**Values of minimum direct gap, mean nearest-neighbour distance and effective hole mass for crystals of space group Pmm2**

The following 8 crystals of space group Pmm2 are shown with minimum direct gap, mean nearest-neighbour distance and effective hole mass. The calculations used rev-vdW-DF2 and were run in VASP 6.6.1. Unlike the other values, the mean atomic mass follows directly from the formula.

| crystal | minimum direct gap (eV) | mean nearest-neighbour distance (Å) | mean atomic mass (u) | hole mass (mₑ) |
|---|---|---|---|---|
| W3MoSe8 | 1.10 | 2.544 | 106.6 | 0.918 |
| NbReW2Se8 | 0.98 | 2.543 | 106.5 | 0.992 |
| WMo3Se8 | 1.11 | 2.541 | 92.0 | 0.979 |
| TaReMo2S8 | 1.40 | 2.412 | 68.0 | 0.782 |
| SiGe | 0.58 | 2.402 | 50.4 | 0.135 |
| Ca2TaBiO6 | 2.03 | 2.060 | 56.6 | 1.242 |
| Al2B2AsN3 | 1.40 | 1.641 | 24.1 | 0.671 |
| SiH5CBrN2Cl2 | 1.27 | 1.509 | 18.7 | 0.243 |

W3MoSe8 has the largest mean nearest-neighbour distance in the table, 2.544 Å. SiH5CBrN2Cl2 has the smallest mean nearest-neighbour distance, 1.509 Å. Crystals with a larger mean nearest-neighbour distance mostly have a higher mean atomic mass too. Not every pair fits. For SiGe the mean nearest-neighbour distance is 2.402 Å, for Ca2TaBiO6 it is 2.060 Å, so SiGe has the larger mean nearest-neighbour distance. Its mean atomic mass, 50.4 u, is still lower than that of Ca2TaBiO6, 56.6 u.

Not all of these crystals may be possible to make. The calculations do not show this. Some are known only on paper.